For 10 point defects in crystals that contain tantalum, the maximum gap near the Fermi level, distance to the site's neighbours and change in volume per atom given below were computed with VASP at the PBE level.

| crystal | crystal structure | defect | max. gap near the Fermi level (eV) | mean distance to neighbours (Å) | change in volume (%) |
|---|---|---|---|---|---|
| ScTaO4 | C2/c | La-doped, cell of 24 atoms | 3.74 | 2.443 | 5.77 |
| Ba2YTaO6 | Fm-3m | Sn-doped, cell of 40 atoms | 3.49 | 2.087 | 0.80 |
| NaLiTa2O6 | R3 | K-doped, cell of 40 atoms | 3.22 | 2.633 | 2.42 |
| TaAlO4 | I4_1md | Sn-doped, cell of 36 atoms | 2.38 | 2.093 | 2.93 |
| Na2TaNbO6 | R3 | Pb-doped, cell of 30 atoms | 2.35 | 2.693 | 2.03 |
| Ta3NbO10 | Pm | 5% N | 1.09 | 1.950 | 0.40 |
| Ta2O5 | Cmmm | N-doped, cell of 28 atoms | 1.06 | 2.000 | 0.07 |
| Ta3SbO10 | Pm | 10% N | 0.71 | 2.051 | 0.71 |
| K2TaNbO6 | Fm-3m | Ru-doped, cell of 40 atoms | 0.54 | 1.991 | -0.90 |
| TaNbO5 | P2/m | P-doped, cell of 28 atoms | 0.26 | 2.294 | 3.96 |

A larger change in volume per atom is, for the most part, accompanied by a larger distance to the site's neighbours. A counterexample is given by P-doped TaNbO5 and Pb-doped Na2TaNbO6. With a change in volume per atom of 3.96 %, P-doped TaNbO5 exceeds Pb-doped Na2TaNbO6 (2.03 %) in this respect, but its distance to the site's neighbours, 2.294 Å, is smaller than the 2.693 Å found for Pb-doped Na2TaNbO6. The distance to the site's neighbours ranges from 1.950 Å for Ta3NbO10 with 5% N to 2.693 Å for Pb-doped Na2TaNbO6.